Below you find the formation energy, minimum optical phonon frequency, mean nearest-neighbour distance and maximum zone-centre phonon frequency without LO shift for 11 crystals of three elements. The numbers are calculated values. We used SOGGA in VASP 6.6.1.

| crystal | structure | formation energy (eV/atom) | min. optical phonon at Γ (cm⁻¹) | mean nearest-neighbour distance (Å) | max. phonon at Γ, no LO shift (cm⁻¹) |
|---|---|---|---|---|---|
| BaTiO3 | P4mm | -3.2060 | -106 | 2.0891 | 504.0 |
| LaScO3 | P-6m2 | -3.2210 | 113 | 2.2059 | 650.2 |
| CdCoO2 | P4/nmm | -0.6883 | -190 | 2.0541 | 527.2 |
| CaCuBi | Pnma | -0.4746 | 44 | 2.8329 | 213.0 |
| CaCuBi | half-Heusler | -0.4612 | 131 | 2.8396 | 197.5 |
| MgCdO2 | P4/nmm | -1.8041 | 80 | 2.1180 | 555.4 |
| CaCuBi | P6_3mc | -0.4794 | 72 | 2.8144 | 229.1 |
| Rh2WMo | P4/mmm | -0.1948 | 131 | 2.7139 | 227.1 |
| Pt2WMo | P4/mmm | -0.2472 | 97 | 2.6997 | 227.8 |
| Ru2WMo | P4/mmm | 0.0696 | 127 | 2.7158 | 226.2 |
| LaLuO3 | P-6m2 | -3.2412 | 85 | 2.2848 | 626.0 |

The formation energy spans a range from -3.2412 eV/atom for LaLuO3 to 0.0696 eV/atom for Ru2WMo. In most cases a higher formation energy goes with a lower maximum zone-centre phonon frequency without LO shift.

Take Rh2WMo and CaCuBi (Pnma). The formation energy of Rh2WMo is higher, -0.1948 eV/atom against -0.4746 eV/atom. But its maximum zone-centre phonon frequency without LO shift is higher, 227.1 cm⁻¹ against 213.0 cm⁻¹. The 5 crystals that contain oxygen have a mean formation energy of -2.4321 eV/atom. For the others the mean is -0.2979 eV/atom. A quick word on the phonon table. Negative entries are not real negative frequencies. They mark imaginary ones, and those show that this form of the structure is not stable.